**Calculated mean nearest-neighbour distance and surface energy of films that contain zinc**

For 16 films that contain zinc, we calculated the mean nearest-neighbour distance and surface energy with SevenNet-0+D3(BJ) in SevenNet 0.13.0, and the results are collected in the table below.

| crystal | crystal structure | film | mean nearest-neighbour distance (Å) | surface energy (J/m²) |
|---|---|---|---|---|
| Sr2ZnBiP(010) | P2_1/m | 8.9 Å | 2.61 | 0.823 |
| ZnTe(10-10) | wurtzite | 14.8 Å | 2.61 | 0.408 |
| Ba3ZnN2O(110) | P4/mmm | 5.7 Å | 2.24 | 0.391 |
| CdZnS2(11-20) | P3m1 | 7.9 Å | 2.35 | 0.547 |
| ZnHg2Te2Se(100) | I-4m2 | 6.7 Å | 2.64 | 0.331 |
| Mg2ZnO3(001) | Immm | 13.6 Å | 2.07 | 2.504 |
| MgZn2O3(100) | Cmc2_1 | 14.6 Å | 1.96 | 1.238 |
| Mg3Zn2O5(001) | Immm | 15.1 Å | 2.09 | 2.040 |
| ZnSiN2(11-20) | R-3m | 4.2 Å | 1.89 | 2.632 |
| ZnGaTlO4(11-20) | R3m | 5.1 Å | 1.96 | 1.042 |
| ZnCdSe2(11-20) | P3m1 | 4.1 Å | 2.45 | 0.393 |
| ZnO(110) | zinc blende | 8.1 Å | 1.94 | 1.181 |
| ZnCdTe2(11-20) | P3m1 | 8.8 Å | 2.67 | 0.322 |
| InGaZnO4(11-20) | R3m | 5.0 Å | 1.95 | 1.311 |
| Zn5Te2Se2S(11-20) | R3m | 8.1 Å | 2.44 | 0.459 |
| ZnCdTeSe(11-20) | R3m | 6.6 Å | 2.52 | 0.445 |

A higher surface energy mostly goes together with a smaller mean nearest-neighbour distance. Exceptions do occur. Sr2ZnBiP(010) has a higher surface energy than Ba3ZnN2O(110) (0.823 J/m² against 0.391 J/m²), yet its mean nearest-neighbour distance is larger (2.61 Å against 2.24 Å). The mean nearest-neighbour distance ranges from 1.89 Å for ZnSiN2(11-20) to 2.67 Å for ZnCdTe2(11-20).